**Crystals of space group P-4m2 and their Poisson's ratio, Young's modulus, density and longitudinal speed of sound**

The table lists 8 crystals of space group P-4m2. For each crystal it gives the Poisson's ratio, Young's modulus, density and longitudinal speed of sound. All values were calculated with SevenNet-0 in SevenNet.

```
crystal     Poisson's ratio  Young's modulus (GPa)  density (g/cm³)  longitudinal speed of sound (km/s)
TaCo3Ru3Mo            0.428                   93.9            11.69                                4.72
Nb5VPt2               0.407                  110.1            10.97                                4.78
Si7Ge                 0.284                  114.8             2.69                                7.42
MnFeCo3Ni3            0.331                  127.4             8.79                                4.65
VCr5Si2               0.382                  153.6             6.50                                6.70
V5CrSi2               0.370                  155.0             5.90                                6.82
Al2RuMo5              0.357                  205.9             8.63                                6.30
VAl2Mo5               0.338                  211.6             7.99                                6.36
```

The density mostly falls as the longitudinal speed of sound grows. A few crystals may break this pattern. Compare TaCo3Ru3Mo with MnFeCo3Ni3. The longitudinal speed of sound is higher for TaCo3Ru3Mo, at 4.72 km/s against 4.65 km/s. The density of TaCo3Ru3Mo, 11.69 g/cm³, is nevertheless higher than that of MnFeCo3Ni3, 8.79 g/cm³. The mean density is 5.03 g/cm³ for the 3 crystals that contain silicon. It is 9.61 g/cm³ for the others. Of all crystals here, TaCo3Ru3Mo has the highest density. Its value is 11.69 g/cm³. The lowest density is that of Si7Ge, at 2.69 g/cm³.